Calculated density and volume per atom for crystals of two elements

Here are density and volume per atom for 11 crystals of two elements. None of these are measured. They were calculated with r2SCAN-L in VASP. The mean atomic mass does not depend on the method. It follows from the formula.

| crystal | mean atomic mass (u) | density (g/cm³) | volume per atom (Å³) |
|---|---|---|---|
| Al4C3 (R-3m) | 20.57 | 3.001 | 11.38 |
| TiO2 (Fd-3m) | 26.62 | 1.815 | 24.36 |
| AlP (zinc blende) | 28.98 | 2.371 | 20.29 |
| Ti3Al (Cu3Au type) | 42.65 | 4.309 | 16.44 |
| Cr3Si (Pm-3n) | 46.02 | 6.809 | 11.22 |
| Zr2S (P6_3/mmc) | 71.50 | 5.814 | 20.42 |
| MgTe (R3m) | 75.95 | 3.791 | 33.27 |
| Ga2Ru (Fddd) | 80.17 | 9.388 | 14.18 |
| Cd2Cu (antifluorite) | 96.12 | 7.750 | 20.60 |
| WP (WC type) | 107.41 | 12.190 | 14.63 |
| In2Ru (P4/mmm) | 110.24 | 8.507 | 21.52 |

Sort the crystals by density. The mean atomic mass then mostly rises along the list. So a higher density tends to go with a higher mean atomic mass. Compare Cr3Si with MgTe. Cr3Si has the higher density: 6.809 g/cm³ against 3.791 g/cm³. Its mean atomic mass is lower, though: 46.02 u against 75.95 u. Density is mean atomic mass divided by volume per atom. MgTe has the heavier atoms, but also the larger volume per atom: 33.27 Å³ against 11.22 Å³ for Cr3Si. The volume wins, and MgTe is less dense. WP has the highest density, at 12.190 g/cm³. TiO2 has the lowest, at 1.815 g/cm³. Split the table in two. The 3 crystals that contain aluminium have a mean density of 3.227 g/cm³. The rest have a mean of 7.008 g/cm³.